**Transverse speed of sound, elastic constant C44 and basal-plane product of resistivity and mean free path for a set of crystals of space group P-6**

With PBEsol in the unnamed plane-wave code, the transverse speed of sound, elastic constant C44 and basal-plane product of resistivity and mean free path were calculated for 12 crystals of space group P-6. The table collects the results.

<table>
<tr><th>crystal</th><th>transverse speed of sound (km/s)</th><th>C44 (GPa)</th><th>basal-plane product of resistivity and mean free path (×10⁻¹⁶ Ω m²)</th></tr>
<tr><td>Ta2WN3</td><td>3.105</td><td>163.6</td><td>11.59</td></tr>
<tr><td>Ta2MoN3</td><td>3.346</td><td>155.9</td><td>11.62</td></tr>
<tr><td>TaVMoP3</td><td>4.056</td><td>203.7</td><td>15.03</td></tr>
<tr><td>TaNbMoP3</td><td>3.954</td><td>202.0</td><td>15.22</td></tr>
<tr><td>TaWMoP3</td><td>3.688</td><td>202.8</td><td>20.30</td></tr>
<tr><td>ZrTaVN3</td><td>4.056</td><td>139.0</td><td>25.02</td></tr>
<tr><td>TaNbVN3</td><td>4.244</td><td>174.8</td><td>25.08</td></tr>
<tr><td>HfTaVN3</td><td>3.672</td><td>140.8</td><td>25.64</td></tr>
<tr><td>TiTaVN3</td><td>4.360</td><td>153.8</td><td>27.59</td></tr>
<tr><td>Ta2VN3</td><td>3.864</td><td>179.8</td><td>29.74</td></tr>
<tr><td>Ta2NbN3</td><td>3.930</td><td>195.8</td><td>32.04</td></tr>
<tr><td>TaReMoP3</td><td>3.579</td><td>186.8</td><td>36.98</td></tr>
</table>

Of all entries, TaReMoP3 has the largest basal-plane product of resistivity and mean free path (36.98 ×10⁻¹⁶ Ω m²) and Ta2WN3 the smallest (11.59 ×10⁻¹⁶ Ω m²). As far as this table goes, basal-plane product of resistivity and mean free path does not follow transverse speed of sound in any clear way.

As with any set of calculations of this kind, it remains open whether every crystal can be made. Some are known only on paper.